The following 9 films with (11-20) faces that contain phosphorus are listed with their electron affinity, ionisation energy and minimum direct gap, as calculated in VASP with HSE06. The calculations use structures relaxed earlier with PBEsol.

```
crystal,crystal structure,film,electron affinity (eV),ionisation energy (eV),minimum direct gap (eV)
AlP(11-20),wurtzite,7.7 Å,3.751,6.362,2.61
MgZnPI(11-20),P3m1,6.4 Å,3.208,5.696,2.50
B2PN(11-20),R3m,5.8 Å,3.851,5.881,2.05
Al4GaSb2P3(11-20),R3m,8.1 Å,4.037,5.501,1.82
In4AsP3(11-20),–,"10 Å, As at the surface",3.924,5.514,1.74
In4SbAsP2(11-20),–,"9 Å, As at the surface",3.822,5.356,1.53
AlGaInP3(11-20),P3m1,5.9 Å,4.697,5.889,1.36
Ga4AsPN2(11-20),–,"7 Å, P at the surface",4.130,5.479,1.35
AsP(11-20),–,"9 Å, As at the surface",4.679,5.252,0.57
```

Electron affinity ranges from 3.208 eV for MgZnPI(11-20) to 4.697 eV for AlGaInP3(11-20). Minimum direct gap and electron affinity tend to move in opposite directions: where minimum direct gap is larger, electron affinity is mostly smaller. Compare Al4GaSb2P3(11-20) and In4SbAsP2(11-20): minimum direct gap 1.82 eV against 1.53 eV, electron affinity 4.037 eV against 3.822 eV. Here the larger minimum direct gap comes with an electron affinity that is larger. Of the crystals listed, 3 contain gallium. Their mean electron affinity is 4.288 eV, against 3.873 eV for the others.